## Data for crystals of three elements: shear modulus, elastic constant C12 and elastic constant C13

Listed here are the shear modulus, elastic constant C12 and elastic constant C13 of 12 crystals of three elements, each value calculated with LDA in GPAW 26.7.0.

```
crystal	structure	shear modulus (GPa)	C12 (GPa)	C13 (GPa)
InTlSe2	I4/mcm	17.22	22	22.92
BaMg2Bi2	P-3m1	24.14	23	23.14
Ga3InSb4	P-4m2	27.97	26	39.63
ZnCdSe2	P-4m2	22.61	36	56.27
GaInP2	P-4m2	41.94	36	62.57
Cd2SnS3	P-3m1	34.34	60	64.22
InB3P4	I-42m	98.54	84	84.01
SbAsO4	I4_1/a	17.28	174	106.07
InAsO4	I4_1/a	57.43	156	125.87
MgZnO2	P-4m2	44.76	79	130.36
GaCuO2	R-3m	64.96	103	136.02
NiCu2Ag	P4/mmm	57.73	156	169.80
```

In this table the highest shear modulus belongs to InB3P4, with 98.54 GPa, and the lowest shear modulus to InTlSe2, with 17.22 GPa. The shear modulus tends to grow with the elastic constant C13, with some exceptions. I note SbAsO4 and Ga3InSb4 as one departure from the rule. The elastic constant C13 of SbAsO4 (106.07 GPa) is higher than that of Ga3InSb4 (39.63 GPa), and still its shear modulus, 17.28 GPa, is lower than 27.97 GPa. I find another exception in MgZnO2 versus InB3P4. The elastic constant C13 is higher for MgZnO2, 130.36 GPa against 84.01 GPa, but the shear modulus of MgZnO2 (44.76 GPa) is lower than that of InB3P4 (98.54 GPa).